Computed lattice parameter c, mean nearest-neighbour distance and band gap for crystals of space group R-3c that contain fluorine

This table holds lattice parameter c, mean nearest-neighbour distance and band gap for 6 crystals of space group R-3c that contain fluorine. The calculations used PBE as implemented in Quantum ESPRESSO 7.5. The mean atomic mass was not computed. It is taken from each formula.

| crystal | c (Å) | mean atomic mass (u) | mean nearest-neighbour distance (Å) | band gap (eV) |
|---|---|---|---|---|
| CsSrF3 | 16.5788 | 56 | 2.559 | 6.309 |
| K3CO3F | 16.4122 | 25 | 1.972 | 3.896 |
| TlF3 | 15.3652 | 65 | 2.200 | 1.728 |
| InF3 | 14.5316 | 43 | 2.096 | 4.040 |
| IrF3 | 13.9229 | 62 | 2.033 | 0.986 |
| GaF3 | 13.2678 | 32 | 1.921 | 4.641 |

The largest lattice parameter c is found for CsSrF3 (16.5788 Å), the smallest lattice parameter c for GaF3 (13.2678 Å). In most cases, the crystal with the larger mean nearest-neighbour distance also has the larger lattice parameter c. The trend fails for InF3 and K3CO3F. InF3 has the larger mean nearest-neighbour distance of the two, 2.096 Å against 1.972 Å. Still, its lattice parameter c is smaller, at 14.5316 Å against 16.4122 Å.